Elastic constant C11, mean nearest-neighbour distance and bulk modulus in a set of crystals of space group P4mm that contain tin

For 14 crystals of space group P4mm that contain tin, the table gives the elastic constant C11, mean nearest-neighbour distance and bulk modulus. These values come from calculations with PET-OMat-S, carried out in UPET.

\begin{tabular}{lrrr}
\hline
crystal & C11 (GPa) & mean nearest-neighbour distance (Å) & bulk modulus (GPa) \\
\hline
Na2Al2SiSn & 58.6 & 2.83 & 33 \\
Sr2SnSbP2 & 68.0 & 2.67 & 40 \\
Sr2SnBiP2 & 68.0 & 2.71 & 40 \\
Mn3Fe3Sn2 & 95.2 & 2.68 & 65 \\
Hf2Sn2PI & 121.6 & 2.87 & 87 \\
Mn3Ni3Sn2 & 136.1 & 2.64 & 96 \\
Mn3Rh3Sn2 & 139.0 & 2.67 & 96 \\
Mn3Cu3Sn2 & 140.4 & 2.72 & 100 \\
Mn3Ru3Sn2 & 157.4 & 2.67 & 109 \\
CoCu2Sn & 142.9 & 2.55 & 123 \\
Mn3Ir3Sn2 & 179.8 & 2.68 & 124 \\
Ba2TiSnO6 & 270.8 & 2.16 & 125 \\
CoNiSiSn & 162.1 & 2.38 & 134 \\
MnCr3GaSn & 256.4 & 2.50 & 151 \\
\hline
\end{tabular}

Of all the crystals listed, Ba2TiSnO6 has the highest elastic constant C11 (270.8 GPa) and Na2Al2SiSn the lowest (58.6 GPa). If we compare the bulk modulus with the elastic constant C11, we find that the two rise together for the most part.

The tendency does not always hold. For CoCu2Sn the bulk modulus is 123 GPa, for Mn3Ru3Sn2 it is 109 GPa. The elastic constant C11 of CoCu2Sn is 142.9 GPa, which is lower than the 157.4 GPa of Mn3Ru3Sn2. Averaged over the 3 crystals that contain phosphorus, the elastic constant C11 comes to 85.9 GPa. For the remaining crystals the mean is 158.1 GPa. A close match in bulk modulus does not guarantee one in elastic constant C11. CoCu2Sn and Ba2TiSnO6, at 123 GPa and 125 GPa, have elastic constants C11 of 142.9 GPa and 270.8 GPa.